Summary of work function and density of states near the Fermi level for films with (11-20) faces

Listed here are 14 films with (11-20) faces with their work function and density of states near the Fermi level, all calculated at the PBE level using GPAW 26.7.0. All structures were relaxed with PBEsol before these calculations.

```
crystal,crystal structure,film,work function (eV),DOS within 0.2 eV of the Fermi level (states/eV per atom)
Ca2N(11-20),R-3m,5.3 Å,2.36,0.616
Y(11-20),hcp,10.8 Å,2.99,1.946
TaNbC(11-20),P3m1,7.8 Å,3.50,0.632
TaInS2(11-20),P-6m2,4.9 Å,4.16,0.464
MoC(11-20),WC type,8.7 Å,4.25,0.455
Si13Ge2C5(11-20),–,"8 Å, Ge at the surface",4.35,0.264
Ag2F(11-20),CdI2 type,7.4 Å,4.35,0.133
TaN(11-20),WC type,10.2 Å,4.42,0.421
WSiC2(11-20),P3m1,4.6 Å,4.43,0.417
CuSn(11-20),NiAs type,4.1 Å,4.48,0.533
NiTe(11-20),NiAs type,7.9 Å,4.56,0.633
Si2GeC(11-20),R3m,8.8 Å,4.68,0.257
AlCo2Si2(11-20),P-3m1,7.8 Å,4.71,0.546
CoIrSi4(11-20),R-3m,3.9 Å,4.85,0.474
```

Of these crystals, Y(11-20) has the highest density of states near the Fermi level, at 1.946 states/eV per atom, whilst Ag2F(11-20) has the lowest density of states near the Fermi level, at 0.133 states/eV per atom. In this table there is no clear relation between density of states near the Fermi level and work function. The density of states near the Fermi level hardly separates TaNbC(11-20) (0.632 states/eV per atom) from NiTe(11-20) (0.633 states/eV per atom), yet their work functions are 3.50 eV and 4.56 eV.